Calculated elastic constant C33, Poisson's ratio, Young's modulus and maximum zone-centre phonon frequency without LO shift of crystals of space group R-3m

I calculated the elastic constant C33, Poisson's ratio, Young's modulus and maximum zone-centre phonon frequency without LO shift of 17 crystals of space group R-3m with PET-OMat-S, running UPET, and set out the values in the table below.

| crystal | C33 (GPa) | Poisson's ratio | Young's modulus (GPa) | max. phonon at Γ, no LO shift (cm⁻¹) |
|---|---|---|---|---|
| TaNbCN | 482.2 | 0.2974 | 356 | 696.01 |
| AlAgO2 | 430.8 | 0.3065 | 175 | 665.74 |
| GaAlN2 | 520.9 | 0.2075 | 375 | 660.21 |
| Ta4VC5 | 510.4 | 0.2517 | 458 | 646.30 |
| Zr2Nb2CrC5 | 426.1 | 0.2269 | 402 | 641.44 |
| Zr3V2CN4 | 415.2 | 0.2640 | 335 | 607.06 |
| MgCoO2 | 301.1 | 0.2140 | 249 | 542.43 |
| VCoSi4 | 274.1 | 0.3013 | 169 | 399.93 |
| CoCuSi4 | 179.3 | 0.3683 | 104 | 387.73 |
| TiNb3Al4Ru8 | 357.7 | 0.2922 | 273 | 320.40 |
| BeSnSe2 | 128.5 | 0.3922 | 40 | 295.63 |
| Co2Ni4Pd | 333.3 | 0.2807 | 231 | 290.20 |
| CoPdSe2 | 274.8 | 0.3589 | 72 | 269.00 |
| AuIrSe2 | 237.4 | 0.3605 | 77 | 267.08 |
| AlCoAg2 | 168.0 | 0.3731 | 85 | 251.90 |
| LaTlSe2 | 49.0 | 0.2706 | 47 | 146.88 |
| SnPbTe2 | 53.1 | 0.2794 | 50 | 103.71 |

Of the crystals in the table, TaNbCN has the highest maximum zone-centre phonon frequency without LO shift, 696.01 cm⁻¹, and SnPbTe2 the lowest, 103.71 cm⁻¹. Looking down the table, I see that the crystals with a higher elastic constant C33 mostly show a higher maximum zone-centre phonon frequency without LO shift too. Consider Co2Ni4Pd and VCoSi4. The elastic constant C33 is 333.3 GPa for Co2Ni4Pd and 274.1 GPa for VCoSi4, so Co2Ni4Pd has the higher elastic constant C33. Its maximum zone-centre phonon frequency without LO shift, however, is lower: 290.20 cm⁻¹, as against 399.93 cm⁻¹. A further exception concerns CoPdSe2 and CoCuSi4: CoPdSe2 has the higher elastic constant C33 (274.8 GPa against 179.3 GPa), yet its maximum zone-centre phonon frequency without LO shift of 269.00 cm⁻¹ is lower than the 387.73 cm⁻¹ of CoCuSi4. Averaged over the 4 crystals that contain carbon, the maximum zone-centre phonon frequency without LO shift is 647.70 cm⁻¹. For the remaining crystals the mean is 353.91 cm⁻¹.